### Mean nearest-neighbour distance and density for a set of crystals that contain niobium

Below are 11 crystals that contain niobium with their mean nearest-neighbour distance and density. The values come from r2SCAN calculations run in VASP 6.6.1. The mean atomic mass is not a calculated result. It follows from the chemical formula.

```
crystal     structure  mean atomic mass (u)  mean nearest-neighbour distance (Å)  density (g/cm³)
TiNbV2O8         Cmmm                  30.9                                 1.96            4.855
BaSrScNbO6         R3                  45.9                                 2.15            5.590
TiNbSi2Ge2         C2                  57.0                                 2.58            6.261
LaNbPb2O6        Pmm2                  74.2                                 2.08            7.061
NbPdSe          P2_13                  92.8                                 2.59            8.001
HfNbAlC        P6_3mc                  77.6                                 2.38            8.368
TaNbAs2          R-3m                 105.9                                 2.62            9.711
Ta3Nb2VN6          P3                  72.0                                 2.07           10.774
TaNbMo6        P4/mmm                 106.2                                 2.76           10.896
TaNbCN           R-3m                  75.0                                 2.19           11.262
NbPt        NiAs type                 144.0                                 2.68           12.601
```

- At one end of the mean nearest-neighbour distance column stands TaNbMo6 with 2.76 Å. At the other end stands TiNbV2O8 with 1.96 Å.
- As a rule here, the mean nearest-neighbour distance is larger in crystals whose mean atomic mass is higher.
- Not every crystal fits. LaNbPb2O6 has the higher mean atomic mass (74.2 u, against 57.0 u for TiNbSi2Ge2) but the smaller mean nearest-neighbour distance (2.08 Å, against 2.58 Å).
- Ta3Nb2VN6 and BaSrScNbO6 also go against the tendency. Ta3Nb2VN6 has the higher mean atomic mass (72.0 u against 45.9 u), yet its mean nearest-neighbour distance is smaller than that of BaSrScNbO6: 2.07 Å against 2.15 Å.